Calculated net spin moments per atom for 13 crystals that contain chlorine. Method: HSEsol. Code: VASP. Structures were relaxed beforehand with a different method, rev-vdW-DF2. The mean atomic mass column comes from the formula, not from the calculations.

\begin{tabular}{lrrr}
\hline
crystal & structure & mean atomic mass (u) & net moment per atom (μB) \\
\hline
Mn2BiCl & P4mm & 88.58 & 0.00 \\
Cr4Te3Cl4O & Pmm2 & 62.38 & 1.10 \\
Mn2AsCl & P4mm & 55.06 & 0.00 \\
Cr4Se3Cl4O & Pmm2 & 50.22 & 1.01 \\
CoCl2 & CdI2 type & 43.28 & 1.00 \\
NiCl2 & CdI2 type & 43.20 & 0.67 \\
CrGaS2Cl2 & Pmm2 & 42.79 & 0.50 \\
FeCl2 & C2/m & 42.25 & 0.00 \\
MnCl2 & R-3m & 41.95 & 1.67 \\
TiFeCl6 & R3 & 39.55 & 0.50 \\
ScFeCl6 & R3 & 39.19 & 0.62 \\
TiCl3 & R-3 & 38.55 & 0.25 \\
Cr4S3Cl4O & Pmm2 & 38.50 & 1.00 \\
\hline
\end{tabular}

One element changes down a group: Cr4S3Cl4O 1.00 μB, Cr4Se3Cl4O 1.01 μB, Cr4Te3Cl4O 1.10 μB. Net spin moment per atom rises at each step. Mean atomic mass and net spin moment per atom do not follow each other here in any clear way. Mean net spin moment per atom for the 3 crystals that contain oxygen: 1.04 μB. For the rest: 0.52 μB. Close in mean atomic mass, not in net spin moment per atom. TiCl3: 38.55 u and 0.25 μB. Cr4S3Cl4O: 38.50 u and 1.00 μB. The calculations say nothing about whether each crystal can be made. Some of them exist only on paper.